Here we have 9 aluminium vacancies. Their defect formation energy and maximum gap near the Fermi level were computed with PBEsol, using ABINIT.

<table>
<tr><th>crystal</th><th>crystal structure</th><th>defect</th><th>defect formation energy (eV)</th><th>max. gap near the Fermi level (eV)</th></tr>
<tr><td>Al2Ga3P5</td><td>R3m</td><td>Al vacancy (site 2 of 2), cell of 29 atoms</td><td>4.77</td><td>1.22</td></tr>
<tr><td>Al2PN</td><td>R3m</td><td>Al vacancy (3-fold site), cell of 27 atoms</td><td>2.98</td><td>0.27</td></tr>
<tr><td>Al6GaAs6P</td><td>Cm</td><td>Al vacancy (site 6 of 6), cell of 27 atoms</td><td>4.15</td><td>1.08</td></tr>
<tr><td>GaAlSb2</td><td>Pm</td><td>Al vacancy (site 1 of 3), cell of 23 atoms</td><td>2.11</td><td>0.26</td></tr>
<tr><td>Al3GaO6</td><td>Cm</td><td>Al vacancy (site 3 of 3), cell of 29 atoms</td><td>12.80</td><td>3.88</td></tr>
<tr><td>AlGaO3</td><td>R3m</td><td>Al vacancy (6-fold site), cell of 39 atoms</td><td>11.14</td><td>2.30</td></tr>
<tr><td>Al2O3</td><td>C2/m</td><td>Al vacancy (6-fold site), cell of 29 atoms</td><td>5.09</td><td>4.65</td></tr>
<tr><td>Al7Te10</td><td>R32</td><td>Al vacancy (site 1 of 3), cell of 33 atoms</td><td>1.04</td><td>1.23</td></tr>
<tr><td>Al2GaInO6</td><td>Cm</td><td>Al vacancy (6-fold site), cell of 29 atoms</td><td>12.39</td><td>2.55</td></tr>
</table>

Of all entries, the Al vacancy in Al2O3 has the largest maximum gap near the Fermi level, at 4.65 eV, and the Al vacancy in GaAlSb2 the smallest, at 0.26 eV. There is a clear tendency in the table for a higher defect formation energy to come with a larger maximum gap near the Fermi level. The tendency does not hold for the Al vacancy in Al2PN and the Al vacancy in Al7Te10. The defect formation energy is 2.98 eV for the Al vacancy in Al2PN and 1.04 eV for the Al vacancy in Al7Te10, while the maximum gap near the Fermi level is 0.27 eV and 1.23 eV respectively, so the maximum gap near the Fermi level of the Al vacancy in Al2PN is smaller.

Defect energies here are for neutral defects, with atoms taken from or given to the pure elements.